### Results for crystals of space group Pm: formation energy, density of states near the Fermi level and mean nearest-neighbour distance

For 9 crystals of space group Pm, formation energy, density of states near the Fermi level and mean nearest-neighbour distance were calculated with PBE using Quantum ESPRESSO. The results are given below.

```
crystal      formation energy (eV/atom)  DOS within 0.2 eV of the Fermi level (states/eV per atom)  mean nearest-neighbour distance (Å)
Zn2PbBi                          0.0902                                                       0.41                                 2.83
Ta3MoSi4                        -0.3628                                                       0.55                                 2.53
Al4NiPtRu2                      -0.4323                                                       0.57                                 2.51
In4SbAs2N                        0.0107                                                       0.12                                 2.46
Pd3PtSi4                        -0.5652                                                       0.29                                 2.45
Ni2Pd4SiGe2                     -0.4790                                                       0.25                                 2.41
Ni3PtSi2Ge2                     -0.4343                                                       0.34                                 2.36
Ni3PtSi4                        -0.5284                                                       0.30                                 2.32
Nb3VB4                          -0.7724                                                       0.25                                 2.11
```

The formation energy ranges from -0.7724 eV/atom for Nb3VB4 to 0.0902 eV/atom for Zn2PbBi. Crystals with a larger mean nearest-neighbour distance tend to have a higher formation energy as well. Pd3PtSi4 and Ni3PtSi2Ge2 do not follow this tendency. Pd3PtSi4 has the larger mean nearest-neighbour distance (2.45 Å against 2.36 Å), but its formation energy is lower (-0.5652 eV/atom against -0.4343 eV/atom). Similar mean nearest-neighbour distance does not imply similar formation energy: In4SbAs2N (2.46 Å, 0.0107 eV/atom) and Pd3PtSi4 (2.45 Å, -0.5652 eV/atom) are an example.